### Data set: net spin moments per atom of crystals of four elements

For 16 crystals of four elements, we report the net spin moments per atom as obtained from calculations with r2SCAN+rVV10, run in VASP. The geometries come from an earlier relaxation with PBEsol and were kept as they were for the present calculations. The mean atomic mass listed here follows from the formula and is therefore independent of the calculations.

| crystal | net moment per atom (μB) | mean atomic mass (u) |
|---|---|---|
| FePb2TeO6 (Fm-3m) | 0.414 | 69 |
| Sr2FeTeO6 (Fm-3m) | 0.414 | 45 |
| LaGdP2O8 (I-4m2) | 0.583 | 41 |
| CoNiCuSn (F-43m) | 0.428 | 75 |
| Li4ZnFeO4 (P-3m1) | 0.400 | 21 |
| Ti2NbVO8 (C222) | 0.166 | 31 |
| Sr2TiRuO6 (P4/mmm) | 0.092 | 42 |
| Fe2CoNiB2 (Pma2) | 1.026 | 42 |
| Zr2TiWO8 (Pm) | 0.167 | 45 |
| CsLiMn3O6 (C2) | 0.273 | 36 |
| Fe2CoPtB2 (Pma2) | 1.040 | 65 |
| V2MnCuTe7 (C2) | 0.450 | 101 |
| RbLiMn3O6 (C2) | 0.455 | 32 |
| MnFeCoPt (Pmmm) | 0.000 | 91 |
| Ti2CrCN2 (P-3m1) | 0.412 | 31 |
| CrIrBi2O6 (P4mm) | 0.296 | 76 |

The net spin moment per atom is largest for Fe2CoPtB2, with 1.040 μB, and smallest for MnFeCoPt, with 0.000 μB. There is no evident connection between the mean atomic mass and the net spin moment per atom of the crystals listed here. The mean net spin moment per atom is 0.624 μB among the 4 crystals that contain cobalt and 0.343 μB among the rest.

Whether every crystal in this set can be made is not something these calculations reveal, and some of the structures exist only on paper.